For 13 crystals of space group P4/mmm, the volume per atom and density were calculated with PBEsol using ABINIT 10.8.3 and are given below.

| crystal | volume per atom (Å³) | density (g/cm³) |
|---|---|---|
| Ta5Mo3 | 16.629 | 14.9 |
| BaSrHf2O6 | 14.063 | 8.0 |
| Sr2HfPbO6 | 14.377 | 7.6 |
| BaCaHf2O6 | 13.900 | 7.5 |
| Al5Mo3 | 14.951 | 5.9 |
| InP | 20.989 | 5.8 |
| Sr2CaBiN | 26.048 | 5.6 |
| TaVAl6 | 15.007 | 5.4 |
| Nb3Al5 | 16.060 | 5.3 |
| Sr2ZrTiO6 | 12.970 | 5.3 |
| BaCaTi2O6 | 11.916 | 5.1 |
| KSrZr2O6 | 14.254 | 4.7 |
| InHF2 | 16.309 | 3.9 |

- No consistent connection is found here between density and volume per atom.
- For mass in u and volume in Å³, density in g/cm³ is calculated as 1.6605 multiplied by the mean atomic mass and divided by the volume per atom.
- Values of density extend from 3.9 g/cm³, calculated for InHF2, up to 14.9 g/cm³, calculated for Ta5Mo3.